## Table of surface energy and maximum atomic spin moment for films with (001) faces

The workflow computed surface energy and maximum atomic spin moment for 14 films with (001) faces. It used PBE as the method and Quantum ESPRESSO as the program. The results are collected in the following table.

| crystal | crystal structure | film | surface energy (J/m²) | max. spin moment of an atom (μB) |
|---|---|---|---|---|
| Cr3Te4(001) | C2/m | 18.4 Å | 0.786 | 3.365 |
| LaMnSi2(001) | Cmcm | 6.0 Å | 1.313 | 2.856 |
| Fe2Ni3(001) | Immm | 6.3 Å | 2.324 | 2.790 |
| FeMo2(001) | Fmmm | 6.4 Å | 2.936 | 2.400 |
| Mn2Ru3(001) | Immm | 6.6 Å | 2.645 | 2.327 |
| MnP(001) | Pnma | 5.9 Å | 1.951 | 2.288 |
| Fe2N(001) | Pbcn | 9.5 Å | 1.544 | 2.122 |
| Co3Ir2(001) | Immm | 6.5 Å | 2.714 | 1.825 |
| NiO(001) | rock salt | 4.2 Å | 0.512 | 1.347 |
| TiVSi4(001) | P2/c | 6.1 Å | 2.304 | 0.993 |
| NiPd(001) | Pmmn | 10.8 Å | 1.584 | 0.926 |
| Co3Se4(001) | C2/m | 16.1 Å | 1.019 | 0.924 |
| Ni3Pt(001) | C2/c | 7.3 Å | 2.064 | 0.833 |
| Sr2VO4(001) | I4/mmm | 6.4 Å | 0.607 | 0.570 |

In this table, the maximum atomic spin moment and the surface energy show no clear relation. The highest surface energy in the table is that of FeMo2(001), 2.936 J/m². The lowest is that of NiO(001), 0.512 J/m².